The table lists the band gaps of 6 crystals of space group P1, calculated at the r2SCAN+D3(BJ) level with GPAW. Prior to these calculations, all structures had been relaxed using PBEsol. The mean atomic mass is fixed by the chemical formula and therefore does not depend on the calculations.

```
crystal     band gap (eV)  mean atomic mass (u)
AlGa6InO12            2.8                  37.6
Si2GeSnO8             3.9                  31.3
TeSe                  0.2                 103.3
Ga6Sb2AsP3            1.0                  69.1
Al2GaInSe6            1.8                  71.2
Ga6Sb2As3P            0.7                  76.5
```

In general, the band gap is smaller where the mean atomic mass is higher, although the relation is not strict. A counterexample is given by Al2GaInSe6 and Ga6Sb2AsP3. With a mean atomic mass of 71.2 u, Al2GaInSe6 exceeds Ga6Sb2AsP3 (69.1 u) in this respect, but its band gap, 1.8 eV, is larger than the 1.0 eV found for Ga6Sb2AsP3.